**Minimum direct gap and mean nearest-neighbour distance of crystals of space group Amm2**

Listed here are the minimum direct gap and mean nearest-neighbour distance of 15 crystals of space group Amm2. All values were obtained from PBEsol calculations run in GPAW.

| crystal | minimum direct gap (eV) | mean nearest-neighbour distance (Å) |
|---|---|---|
| ZrHf3O8 | 4.41 | 2.07 |
| Zn3CdS4 | 1.76 | 2.33 |
| Cd3PbS4 | 1.53 | 2.55 |
| BaTi2PbO6 | 2.44 | 2.03 |
| MgZrO3 | 2.50 | 1.95 |
| HfTiPb2S6 | 0.96 | 2.42 |
| Ta3NbO10 | 2.71 | 1.86 |
| Al2GaInSb4 | 0.18 | 2.67 |
| Ag2BrCl | 1.36 | 2.75 |
| Na5LiS6 | 1.61 | 2.48 |
| Al2In2SbP3 | 0.57 | 2.46 |
| Al3InP4 | 1.38 | 2.39 |
| KScHf2O6 | 3.71 | 2.09 |
| Cd2SeSO8 | 2.54 | 1.68 |
| Ag5PS4Cl2 | 1.56 | 2.32 |

Mean nearest-neighbour distance and minimum direct gap run roughly against each other: the crystals with a larger mean nearest-neighbour distance mostly have a smaller minimum direct gap. Exceptions exist, such as ZrHf3O8 compared with Cd2SeSO8. The mean nearest-neighbour distance of ZrHf3O8 (2.07 Å) is larger than that of Cd2SeSO8 (1.68 Å), but its minimum direct gap (4.41 eV) is larger than 2.54 eV. Similar mean nearest-neighbour distance does not mean similar minimum direct gap here: ZrHf3O8 and BaTi2PbO6 are at 2.07 Å and 2.03 Å in mean nearest-neighbour distance, but at 4.41 eV and 2.44 eV in minimum direct gap. The largest mean nearest-neighbour distance in the table is found for Ag2BrCl (2.75 Å), and the smallest mean nearest-neighbour distance for Cd2SeSO8 (1.68 Å).